## Calculated band gap, formation energy and volume per atom of crystals that contain iodine

The table below lists the band gap, formation energy and volume per atom of 9 crystals that contain iodine, calculated with BLYP+D3 in SIESTA. Mean atomic masses were taken from the formulas, not from the calculations.

```
crystal               band gap (eV)  formation energy (eV/atom)  mean atomic mass (u)  volume per atom (Å³)
Sr2I3Br (P3m1)                 4.03                     -2.3821                 106.0                43.535
Ca2I3Br (P3m1)                 3.68                     -2.2893                  90.1                38.905
CsRbMg2I3Br3 (P-6m2)           3.32                     -2.0568                  88.7                38.497
Rb2Mg2I3Br3 (P-6m2)            3.25                     -2.0136                  84.0                37.489
Cs3SnPb2I9 (P-3m1)             1.09                     -1.6967                 138.3                50.293
Cs3Sn2PbI9 (P-3m1)             0.80                     -1.6714                 132.4                49.710
Cs2Au2I3Cl3 (Fmm2)             0.40                     -1.2465                 114.7                39.993
Rb2Au2I3Cl3 (Fmm2)             0.34                     -1.1530                 105.2                38.011
K2Au2I3Cl3 (Fmm2)              0.31                     -1.0599                  95.9                37.197
```

Among these crystals, Sr2I3Br has the lowest formation energy (-2.3821 eV/atom) and K2Au2I3Cl3 the highest (-1.0599 eV/atom). The crystal ranked first by formation energy is last by band gap, and so on through the whole table without exception. A series in which one element moves down its group shows the formation energy decreasing at every step: K2Au2I3Cl3 -1.0599 eV/atom, Rb2Au2I3Cl3 -1.1530 eV/atom, Cs2Au2I3Cl3 -1.2465 eV/atom.